# Crystals that contain carbon: c-axis phonon-limited resistivity at 300 K and mean nearest-neighbour distance

For 9 crystals that contain carbon, the c-axis phonon-limited resistivity at 300 K and mean nearest-neighbour distance were calculated with PBEsol using the unnamed code, and the results are given below.

```
crystal     structure  c-axis phonon-limited resistivity at 300 K (μΩ cm)  mean nearest-neighbour distance (Å)
TaWC             P3m1                                                   9                               2.1331
Nb2C            P-31m                                                  29                               2.1716
HfTaCN           P3m1                                                  15                               2.2513
ZrNbC2           R-3m                                                  17                               2.2589
TiAl2Mo3C2       P3m1                                                 195                               2.2591
Hf2CO           P-3m1                                                  29                               2.2599
TiTa2AlC2    P6_3/mmc                                                  48                               2.2613
Ti2AlC       P6_3/mmc                                                  33                               2.2848
Nb3Al2WC2        P3m1                                                  92                               2.3136
```

As a tendency, the mean nearest-neighbour distance increases with the c-axis phonon-limited resistivity at 300 K, so crystals with a higher c-axis phonon-limited resistivity at 300 K mostly show a larger mean nearest-neighbour distance. The tendency does not hold for TiAl2Mo3C2 and Ti2AlC. Although the c-axis phonon-limited resistivity at 300 K of TiAl2Mo3C2 is higher (195 μΩ cm against 33 μΩ cm), its mean nearest-neighbour distance is smaller (2.2591 Å against 2.2848 Å).